The density of states near the Fermi level and Fermi velocity of crystals that contain silver

Below you will find 10 crystals that contain silver. Their density of states near the Fermi level and Fermi velocity were calculated with PBE, and FLEUR was the program used. The crystal structures were relaxed beforehand, with LDA. The mean atomic mass comes straight from the formula. It is not an output of the calculations.

```
crystal  structure  DOS within 0.2 eV of the Fermi level (states/eV per atom)  mean atomic mass (u)  mean Fermi velocity (×10⁵ m/s)
LiAg3         Cmmm                                                       0.30                 82.64                           10.59
Mg2AgAu    Heusler                                                       0.26                 88.36                           12.93
Ti2InAg       P4mm                                                       0.99                 79.61                            2.58
ZnAg          R-3m                                                       0.27                 86.62                           12.03
MgAg2         Immm                                                       0.29                 80.02                           12.39
Li2AlAg    Heusler                                                       0.29                 37.18                           10.71
Ag3Au         Cmmm                                                       0.27                130.15                           12.13
Ag3Pt         Cmmm                                                       0.31                129.67                            8.20
Hf2InAg       P4mm                                                       0.64                144.92                            3.68
Ag3Bi        P-6m2                                                       0.36                133.15                            8.89
```

Which crystal has the highest Fermi velocity? It is Mg2AgAu, at 12.93 ×10⁵ m/s. The lowest belongs to Ti2InAg, at 2.58 ×10⁵ m/s. Now compare density of states near the Fermi level and Fermi velocity. Crystals with a higher density of states near the Fermi level mostly have a lower Fermi velocity. This is a tendency, not a strict rule. Here is a case that breaks the rule. MgAg2 has a density of states near the Fermi level of 0.29 states/eV per atom, ZnAg one of 0.27 states/eV per atom. So the density of states near the Fermi level is higher for MgAg2. Its Fermi velocity is 12.39 ×10⁵ m/s, though, and that is higher than 12.03 ×10⁵ m/s for ZnAg.